# Calculated longitudinal speed of sound and estimated Vickers hardness of crystals that contain arsenic

Calculated longitudinal speed of sound and estimated Vickers hardness are given for 17 crystals that contain arsenic, using PET-OMat-S as implemented in UPET.

```
crystal       structure  longitudinal speed of sound (km/s)  estimated Vickers hardness (GPa)
Al2B2AsP3          Amm2                                8.06                                10
GaB3SbAs3           R3m                                5.89                                10
GaBAsP             Pmm2                                6.39                                10
Al3Ga3As2N4        Pmm2                                6.44                                 9
Al3As2P          Cmc2_1                                6.31                                 6
Al4SbAsP2          Pmm2                                6.08                                 6
Al8GaInAs10          Cm                                5.37                                 6
Al6SbAs5             Cm                                5.57                                 6
Ga2BSb2As          Imm2                                4.42                                 5
Al6Sb2As3P           Pm                                5.45                                 5
Al2InAs3           P3m1                                4.93                                 5
Al3GaIn2As6        P3m1                                4.76                                 5
AlInAs2           P-4m2                                4.64                                 5
Al3Ga3Sb4As2         Cm                                4.44                                 5
Ga2In3As3P2         R3m                                4.38                                 4
AlInSbAs           P3m1                                4.20                                 4
In5SbAs4          I-4m2                                3.80                                 4
```

Across the set, longitudinal speed of sound spans 3.80 km/s (In5SbAs4) to 8.06 km/s (Al2B2AsP3). A higher longitudinal speed of sound mostly goes with a higher estimated Vickers hardness, though not in every case. An exception is Al3Ga3As2N4, whose longitudinal speed of sound of 6.44 km/s exceeds that of GaB3SbAs3 (5.89 km/s), yet whose estimated Vickers hardness (9 GPa) is lower than that of GaB3SbAs3 (10 GPa).